We calculated the band gaps of 10 crystals of space group P4/nmm with PBEsol in the unnamed plane-wave code. The table reports the results. The formula alone fixes the mean atomic mass listed in the table.

| crystal | mean atomic mass (u) | band gap (eV) |
|---|---|---|
| YSF | 46.65 | 1.1 |
| LuCrAsO | 79.47 | 0.0 |
| WTe | 155.72 | 0.0 |
| CaO | 28.04 | 3.2 |
| LaSF | 63.32 | 1.3 |
| BaClF | 63.93 | 5.2 |
| Mn2Sb | 77.21 | 0.0 |
| NH4I | 24.16 | 3.8 |
| LaRuPO | 71.74 | 0.0 |
| EuMnSbF | 86.91 | 0.0 |

Similar mean atomic masses need not mean similar band gaps. For LaSF and BaClF the mean atomic mass is 63.32 u and 63.93 u, while the band gap is 1.3 eV and 5.2 eV. As a rule, a higher mean atomic mass goes with a smaller band gap, though the rule need not hold for every pair. BaClF and YSF form an exception. The mean atomic mass of BaClF (63.93 u) is higher than that of YSF (46.65 u). Even so, the band gap of BaClF (5.2 eV) is larger than that of YSF (1.1 eV).